Calculated formation energies of crystals that contain sulfur

Listed here are 15 crystals that contain sulfur with their formation energies. The values come from calculations with PBEsol, run in GPAW. Only the formula is needed for the mean atomic mass, which is therefore not a result of the calculations.

| crystal | structure | formation energy (eV/atom) | mean atomic mass (u) |
|---|---|---|---|
| Ga4Si2SeS | I-4 | -0.234 | 55.8 |
| In2BiSbSe2S2 | P2_1/m | -0.336 | 97.8 |
| Cr5Te5S3 | Cm | -0.346 | 76.5 |
| CdPbTeS | Pmm2 | -0.348 | 119.8 |
| ZnCdHg2S4 | P3m1 | -0.448 | 88.4 |
| SnS | rock salt | -0.468 | 75.4 |
| Zn8Te4SeS3 | I-4m2 | -0.542 | 75.5 |
| TiSn3Se2S6 | C2 | -0.591 | 62.9 |
| Zn5PbS6 | P3m1 | -0.707 | 60.5 |
| Mg3Zn6Cd3Se8S4 | Cm | -0.803 | 65.1 |
| Mg2Mn3AlS8 | R-3m | -0.869 | 35.5 |
| TiMoS4 | Cmmm | -0.889 | 45.3 |
| Sc6As2S | C2/m | -1.152 | 50.2 |
| Cd3S3O10 | P2_1 | -1.304 | 37.1 |
| K2BaS2 | P-3m1 | -1.457 | 55.9 |

In most cases, a crystal whose formation energy is higher also has a higher mean atomic mass. Compared with Zn8Te4SeS3, Ga4Si2SeS has a higher formation energy, -0.234 eV/atom against -0.542 eV/atom. Even so, its mean atomic mass of 55.8 u is lower than that of Zn8Te4SeS3, 75.5 u. A further exception is Mg2Mn3AlS8: its formation energy of -0.869 eV/atom is higher than the -1.457 eV/atom of K2BaS2, yet its mean atomic mass of 35.5 u is lower than that of K2BaS2 (55.9 u). Ga4Si2SeS shows the highest formation energy in the table (-0.234 eV/atom), while K2BaS2 shows the lowest (-1.457 eV/atom).